Calculations with r2SCAN+rVV10 in VASP provide the density and volume per atom of 12 crystals of space group P6/mmm, which are given in the table below. The mean atomic mass is not a result of the calculations. It follows directly from the chemical formula.

| crystal | mean atomic mass (u) | density (g/cm³) | volume per atom (Å³) |
|---|---|---|---|
| LaGa2Pt3 | 143.9 | 13.2 | 18.155 |
| TaB2 | 67.5 | 12.3 | 9.116 |
| InBi2 | 177.6 | 9.6 | 30.716 |
| PbSb | 164.5 | 9.1 | 30.018 |
| CuSn | 91.1 | 8.0 | 18.896 |
| NbB2 | 38.2 | 6.8 | 9.316 |
| WO3 | 58.0 | 6.4 | 15.008 |
| MnB2 | 25.5 | 5.4 | 7.857 |
| VB2 | 24.2 | 5.2 | 7.757 |
| RbLi4La | 42.0 | 1.9 | 36.721 |
| Li3As | 23.9 | 1.9 | 21.327 |
| Li3N | 8.7 | 1.3 | 10.882 |

Of the crystals listed, LaGa2Pt3 has the highest density, 13.2 g/cm³, and Li3N the lowest, 1.3 g/cm³. In general, a higher density goes together with a higher mean atomic mass. Compare LaGa2Pt3 with InBi2. The density is higher for LaGa2Pt3 (13.2 g/cm³, against 9.6 g/cm³), while the mean atomic mass of LaGa2Pt3 is lower (143.9 u, against 177.6 u). That InBi2 is less dense than LaGa2Pt3, even with heavier atoms, follows from the greater room its atoms take up: the volume per atom is 30.716 Å³ for InBi2 and 18.155 Å³ for LaGa2Pt3. Of the crystals in the table, 3 contain lithium. Their mean density is 1.7 g/cm³, and that of the others 8.4 g/cm³. Along VB2 5.2 g/cm³, NbB2 6.8 g/cm³, TaB2 12.3 g/cm³, where one element descends its group, the density rises steadily.